For 10 crystals of space group P3m1, I calculated the minimum optical phonon frequency, volume per atom and density with PBE+rVV10L in VASP 6.6.1, and the results are in the table below. Only the mean atomic mass is not a result of the calculations, since it follows from the formula.

```
crystal   min. optical phonon at Γ (cm⁻¹)  mean atomic mass (u)  volume per atom (Å³)  density (g/cm³)
AlInSbAs                             39.3                 84.62                29.452             4.77
Zn2TeSe                              40.8                 84.33                26.089             5.37
Si5Sn                                63.6                 43.19                22.596             3.17
Zn2IN                                61.5                 67.92                20.170             5.59
Zn2BrN                               66.4                 56.17                18.230             5.12
Zn2NCl                               72.1                 45.05                17.043             4.39
InAlN2                              142.1                 42.45                13.153             5.36
ScAlN2                              202.1                 24.99                12.497             3.32
GaAlN2                              181.1                 31.18                11.123             4.65
AlBN2                               302.9                 16.45                 8.314             3.29
```

Where the minimum optical phonon frequency is higher, the volume per atom tends to be smaller. Si5Sn doesn't follow this. Its minimum optical phonon frequency is higher than that of Zn2IN (63.6 cm⁻¹ against 61.5 cm⁻¹), yet its volume per atom, 22.596 Å³, is larger than the 20.170 Å³ of Zn2IN. In terms of minimum optical phonon frequency, the range runs from 39.3 cm⁻¹ for AlInSbAs up to 302.9 cm⁻¹ for AlBN2.